**Calculated gap between filled and empty levels, defect formation energy and maximum atomic spin moment of point defects in crystals that contain lithium**

Here are 7 point defects in crystals that contain lithium with their gap between filled and empty levels, defect formation energy and maximum atomic spin moment, all calculated with r2SCAN in GPAW.

```
crystal,crystal structure,defect,gap between filled and empty levels (eV),defect formation energy (eV),max. spin moment of an atom (μB)
Li6VCl8,Fm-3m,"Cl vacancy (6-fold site), cell of 29 atoms",0.54,5.03,2.539
Li2PtH4,I4/mmm,"H vacancy, cell of 27 atoms",0.62,1.45,0.284
LiGaS2,Pna2_1,"Li-on-S antisite (site 1 of 2), cell of 32 atoms",0.55,2.52,0.164
LiInTe2,I-42d,"Li vacancy, cell of 31 atoms",0.00,2.93,0.079
LiC,Immm,"Li vacancy, cell of 31 atoms",0.00,4.54,0.059
CaLiP,P-62m,"P vacancy (next to 3 Ca and 6 Li), cell of 26 atoms",0.00,4.65,0.022
LiBr,wurtzite,"Br vacancy, cell of 35 atoms",1.00,0.94,0.021
```

The defect formation energy ranges from 0.94 eV for the Br vacancy in LiBr up to 5.03 eV for the Cl vacancy in Li6VCl8. On the whole, the defect formation energy falls as the gap between filled and empty levels rises: where the gap between filled and empty levels is larger, the defect formation energy tends to be lower. Against this tendency, the Cl vacancy in Li6VCl8 has a larger gap between filled and empty levels than the Li vacancy in LiInTe2 (0.54 eV against 0.00 eV) and yet a higher defect formation energy (5.03 eV against 2.93 eV). The gap between filled and empty levels hardly separates the Cl vacancy in Li6VCl8 (0.54 eV) from the Li-on-S antisite in LiGaS2 (0.55 eV), while the defect formation energy does: 5.03 eV for the Cl vacancy in Li6VCl8, 2.52 eV for the Li-on-S antisite in LiGaS2.

The defect energies are for neutral defects, with atoms exchanged with the pure elements.